This table covers 7 films with (010) faces. For each it gives band gap and electron affinity, as calculated with PBE using CP2K.

| crystal | crystal structure | film | band gap (eV) | electron affinity (eV) |
|---|---|---|---|---|
| TiO2(010) | Pbcn | 5.6 Å | 2.7 | 4.7 |
| MgZn2O3(010) | Imm2 | 14.7 Å | 1.5 | 4.6 |
| Pb6Se5S(010) | C2/m | 19.7 Å | 0.2 | 4.3 |
| Si3Sn(010) | Fmm2 | 9.7 Å, H-capped | 0.9 | 3.7 |
| Si5Ge(010) | Imm2 | 17.4 Å, H-capped | 0.9 | 3.6 |
| YTaO4(010) | P2_1/c | 9.9 Å | 3.8 | 3.5 |
| CsRbAu2Se2(010) | Amm2 | 3.6 Å | 1.2 | 2.5 |

No clear link between band gap and electron affinity appears in these data. Averaged over the 3 crystals that contain oxygen, the band gap is 2.7 eV. For the others it is 0.8 eV.